# Calculated density, formation energy and mean nearest-neighbour distance of crystals of space group I-4m2

For 9 crystals of space group I-4m2, the density, formation energy and mean nearest-neighbour distance below were calculated with PBEsol in VASP. The mean atomic mass needs no calculation of the crystal. The formula gives it.

| crystal | mean atomic mass (u) | density (g/cm³) | formation energy (eV/atom) | mean nearest-neighbour distance (Å) |
|---|---|---|---|---|
| Si9C | 26.48 | 2.47 | 0.1635 | 2.2414 |
| AlB2SbP2 | 38.72 | 3.90 | −0.0093 | 2.1349 |
| ZrTi2GeO8 | 32.30 | 4.63 | −2.6226 | 1.8316 |
| TiNbO4 | 34.13 | 4.67 | −2.8839 | 1.9877 |
| InSi | 71.45 | 5.75 | 0.3598 | 2.7576 |
| MgHg4Te5 | 146.47 | 7.08 | −0.2735 | 2.8110 |
| MnCuSb | 80.08 | 7.46 | 0.1468 | 2.5895 |
| ZrHf5Si2O16 | 53.99 | 8.73 | −3.4375 | 1.8951 |
| ErCoAuB2 | 88.96 | 12.14 | −0.2684 | 2.1794 |

Where the density is higher, the mean atomic mass tends to be higher as well. Compare ZrHf5Si2O16 and MgHg4Te5: ZrHf5Si2O16 has the higher density (8.73 g/cm³, 7.08 g/cm³), but the lower mean atomic mass (53.99 u, 146.47 u). Compare the volumes per atom: 34.362 Å³ for MgHg4Te5, 10.266 Å³ for ZrHf5Si2O16. The extra room taken by each atom explains why MgHg4Te5 is less dense despite its heavier atoms. Of these, ErCoAuB2 has the highest density (12.14 g/cm³) and Si9C the lowest density (2.47 g/cm³).